Computed formation energy, volume per atom and density for crystals that contain molybdenum

We report here the formation energy, volume per atom and density of 14 crystals that contain molybdenum, as calculated at the PBEsol level in Quantum ESPRESSO. Mean atomic masses were computed from the chemical formulae and do not depend on the calculations.

```json
[
  {"crystal": "WMoPb2O8", "structure": "I-4", "mean atomic mass (u)": 69, "formation energy (eV/atom)": -1.90, "volume per atom (Å³)": 14.7, "density (g/cm³)": 7.7},
  {"crystal": "NbW2Mo2", "structure": "Fmm2", "mean atomic mass (u)": 130, "formation energy (eV/atom)": -0.05, "volume per atom (Å³)": 15.8, "density (g/cm³)": 13.7},
  {"crystal": "WMo3", "structure": "Immm", "mean atomic mass (u)": 118, "formation energy (eV/atom)": -0.01, "volume per atom (Å³)": 15.4, "density (g/cm³)": 12.7},
  {"crystal": "W2MoTeO12", "structure": "P1", "mean atomic mass (u)": 49, "formation energy (eV/atom)": -1.77, "volume per atom (Å³)": 13.3, "density (g/cm³)": 6.1},
  {"crystal": "Ti2Mo2C3", "structure": "R3m", "mean atomic mass (u)": 46, "formation energy (eV/atom)": -0.41, "volume per atom (Å³)": 11.1, "density (g/cm³)": 6.9},
  {"crystal": "HfW3Mo2N6", "structure": "P-3m1", "mean atomic mass (u)": 84, "formation energy (eV/atom)": -0.67, "volume per atom (Å³)": 10.1, "density (g/cm³)": 13.7},
  {"crystal": "Li2TiMoO6", "structure": "R3", "mean atomic mass (u)": 25, "formation energy (eV/atom)": -2.46, "volume per atom (Å³)": 9.9, "density (g/cm³)": 4.2},
  {"crystal": "Mg2MoN2F", "structure": "P-6m2", "mean atomic mass (u)": 32, "formation energy (eV/atom)": -1.24, "volume per atom (Å³)": 11.3, "density (g/cm³)": 4.7},
  {"crystal": "Ta2MoN3", "structure": "P3", "mean atomic mass (u)": 83, "formation energy (eV/atom)": -1.07, "volume per atom (Å³)": 11.0, "density (g/cm³)": 12.6},
  {"crystal": "HfMoSi", "structure": "Ima2", "mean atomic mass (u)": 101, "formation energy (eV/atom)": -0.59, "volume per atom (Å³)": 16.0, "density (g/cm³)": 10.5},
  {"crystal": "ZrHf2MoN4", "structure": "P-6m2", "mean atomic mass (u)": 75, "formation energy (eV/atom)": -1.28, "volume per atom (Å³)": 11.4, "density (g/cm³)": 10.9},
  {"crystal": "BaSrWMoO6", "structure": "P4mm", "mean atomic mass (u)": 60, "formation energy (eV/atom)": -2.51, "volume per atom (Å³)": 12.7, "density (g/cm³)": 7.8},
  {"crystal": "TaWMoAs3", "structure": "P3m1", "mean atomic mass (u)": 114, "formation energy (eV/atom)": -0.26, "volume per atom (Å³)": 16.2, "density (g/cm³)": 11.7},
  {"crystal": "TiTaMo2", "structure": "Pmmm", "mean atomic mass (u)": 105, "formation energy (eV/atom)": -0.07, "volume per atom (Å³)": 15.8, "density (g/cm³)": 11.0}
]
```

The volume per atom and the mean atomic mass broadly increase together across the table. This tendency is not without exceptions. W2MoTeO12 has a larger volume per atom than HfW3Mo2N6 (13.3 Å³ against 10.1 Å³), yet its mean atomic mass is lower (49 u against 84 u). A further exception is HfMoSi: its volume per atom of 16.0 Å³ is larger than that of WMo3 (15.4 Å³), yet its mean atomic mass, 101 u, is lower than the 118 u found for WMo3. The largest volume per atom in the table is that of TaWMoAs3 (16.2 Å³), and the smallest is that of Li2TiMoO6 (9.9 Å³).